# Band gap, lattice parameter a and density of crystals of space group P3m1 that contain phosphorus

This table gives band gap, lattice parameter a and density for 12 crystals of space group P3m1 that contain phosphorus. The values are not measured. They were calculated with LDA, using Quantum ESPRESSO. The mean atomic mass follows from the chemical formula alone, so it is not a calculated result.

| crystal | band gap (eV) | mean atomic mass (u) | a (Å) | density (g/cm³) |
|---|---|---|---|---|
| AlB3P4 | 0.000 | 22.9 | 3.28 | 2.9 |
| Al4InPN6 | 0.000 | 28.1 | 3.21 | 4.2 |
| Al2GaP3 | 1.383 | 36.1 | 3.83 | 3.0 |
| AlB2SbP2 | 0.221 | 38.7 | 3.56 | 4.0 |
| B3SbAsP | 0.405 | 43.3 | 3.41 | 5.1 |
| Al3SbAsP | 0.422 | 51.4 | 4.04 | 3.6 |
| Ga3AsPN | 0.000 | 54.8 | 3.65 | 5.2 |
| Ga5InSbP5 | 0.000 | 61.7 | 3.92 | 4.7 |
| SrZn2AsP | 0.516 | 64.9 | 4.07 | 5.4 |
| Ga3SbAsP | 0.000 | 72.8 | 4.02 | 5.3 |
| Al3In3Sb5P | 0.000 | 88.8 | 4.36 | 5.0 |
| In2SbP | 0.000 | 95.6 | 4.32 | 5.5 |

In2SbP has the highest density, 5.5 g/cm³. AlB3P4 has the lowest, 2.9 g/cm³. When the crystals are compared by mean atomic mass, those with a higher mean atomic mass mostly also have a higher density. Compare Al3SbAsP and Al4InPN6. Al3SbAsP has the higher mean atomic mass, 51.4 u against 28.1 u. Its density, however, is lower: 3.6 g/cm³ against 4.2 g/cm³. Al3SbAsP is less dense than Al4InPN6 even though its atoms are heavier. The reason is that its atoms take up more room: the volume per atom is 23.442 Å³ for Al3SbAsP and 11.131 Å³ for Al4InPN6. Density is the mean atomic mass divided by the volume per atom, so the larger volume outweighs the heavier atoms. The series B3SbAsP 5.1 g/cm³, Al3SbAsP 3.6 g/cm³, Ga3SbAsP 5.3 g/cm³ differs in one element only, which moves down a group of the periodic table. Along the series the density goes up at some steps and down at others.